**Crystals of four elements: effective electron mass and minimum direct gap**

The table below lists the effective electron mass and minimum direct gap of 7 crystals of four elements, calculated with vdW-DF-cx in SIESTA. Before these calculations, all structures had been relaxed with rev-vdW-DF2. The column for the mean atomic mass is taken from the formula rather than from the calculations.

```
crystal,structure,mean atomic mass (u),electron mass (mₑ),minimum direct gap (eV)
MgGe2Sn3O6,P4mm,51.81,0.5,1.901
VPb3PO8,R3m,63.96,1.0,3.161
Pb3AsPO8,R3m,65.81,0.6,3.068
NbPb3PO8,R3m,67.19,0.6,2.861
TaPb3PO8,R3m,73.96,0.6,2.844
ScGe2SbTe5,P3m1,105.55,0.3,0.380
SnPbSeS,Pm,109.24,0.2,0.886
```

As a rule, the minimum direct gap and the effective electron mass go up together here, though not in every case. It does not hold for SnPbSeS and ScGe2SbTe5. Here the crystal with the larger minimum direct gap, SnPbSeS (0.886 eV against 0.380 eV), is also the one whose effective electron mass is smaller (0.2 mₑ against 0.3 mₑ). The minimum direct gap ranges from 0.380 eV for ScGe2SbTe5 up to 3.161 eV for VPb3PO8.